Calculated values (MACE-MPA-0, MACE 0.3.16) of the density and volume per atom for 8 crystals that contain silver follow. The mean atomic mass is not a calculated result. It follows from the formula.

```
crystal       structure  mean atomic mass (u)  density (g/cm³)  volume per atom (Å³)
GaInAg2TeSe3         P1                  95.6             5.50                  28.9
InAg4Bi           P-6m2                 125.9             9.69                  21.6
AgAu2Pd           P-6m2                 152.1            14.55                  17.3
GaCu4Ag2Sn         Amm2                  82.3             8.98                  15.2
CoAg          CsCl type                  83.4             9.42                  14.7
LaAgPbTeO6        F-43m                  67.8             7.69                  14.6
ScAgO2             R-3m                  46.2             5.36                  14.3
TaAgO3             R-3c                  67.4             8.95                  12.5
```

Of all entries, AgAu2Pd has the highest density, at 14.55 g/cm³, and ScAgO2 the lowest, at 5.36 g/cm³. Density and mean atomic mass tend to rise together in this table.

GaCu4Ag2Sn and GaInAg2TeSe3 do not fit. The density is higher for GaCu4Ag2Sn (8.98 g/cm³ against 5.50 g/cm³), while the mean atomic mass of GaCu4Ag2Sn is lower (82.3 u against 95.6 u). More room per atom (28.9 Å³ for GaInAg2TeSe3, 15.2 Å³ for GaCu4Ag2Sn) makes GaInAg2TeSe3 the less dense of the two, even though its atoms are heavier.